The table below covers 9 crystals of four elements. For each one it gives the volume per atom, maximum zone-centre phonon frequency without LO shift, density and minimum optical phonon frequency as I computed them with SevenNet-0 in SevenNet 0.13.0.

```
crystal,volume per atom (Å³),"max. phonon at Γ, no LO shift (cm⁻¹)",density (g/cm³),min. optical phonon at Γ (cm⁻¹)
TiNiSi2Ge2 (F222),14.5,273.22,5.9,-33.0
RbMgCuF4 (P4/mmm),16.7,518.85,3.5,-49.9
Cs2CuAsI6 (Fm-3m),39.1,119.44,5.0,-68.2
KZr2FeO6 (Amm2),14.7,794.36,4.2,-77.3
NbRuPb2O6 (P4/mmm),13.4,618.31,8.7,-118.2
CeIn2PbO6 (R32),14.4,590.20,7.8,-148.0
LiLaTe2O8 (I-4),14.0,720.84,5.2,-149.4
TaFeSn2O6 (P4/mmm),12.9,653.10,7.3,-192.9
TiRuBi2O6 (P4/mmm),12.5,673.76,8.8,-222.4
```

TiNiSi2Ge2 has the highest minimum optical phonon frequency in the table at -33.0 cm⁻¹, and TiRuBi2O6 has the lowest minimum optical phonon frequency at -222.4 cm⁻¹. The volume per atom and the minimum optical phonon frequency follow each other fairly well: a larger volume per atom mostly means a higher minimum optical phonon frequency, with some exceptions.

I'd point to Cs2CuAsI6 and TiNiSi2Ge2 as one exception. The volume per atom is 39.1 Å³ for Cs2CuAsI6 and 14.5 Å³ for TiNiSi2Ge2, while the minimum optical phonon frequency is -68.2 cm⁻¹ for Cs2CuAsI6 and -33.0 cm⁻¹ for TiNiSi2Ge2, so the minimum optical phonon frequency of Cs2CuAsI6 is lower despite its larger volume per atom. The volume per atom of TiNiSi2Ge2 (14.5 Å³) is very close to that of CeIn2PbO6 (14.4 Å³). Their minimum optical phonon frequency is not: I get -33.0 cm⁻¹ and -148.0 cm⁻¹. The 6 crystals that contain oxygen have a mean minimum optical phonon frequency of -151.4 cm⁻¹, the others one of -50.4 cm⁻¹.

In the table I list imaginary frequencies as negative numbers, so any negative entry means the structure is not stable in this form.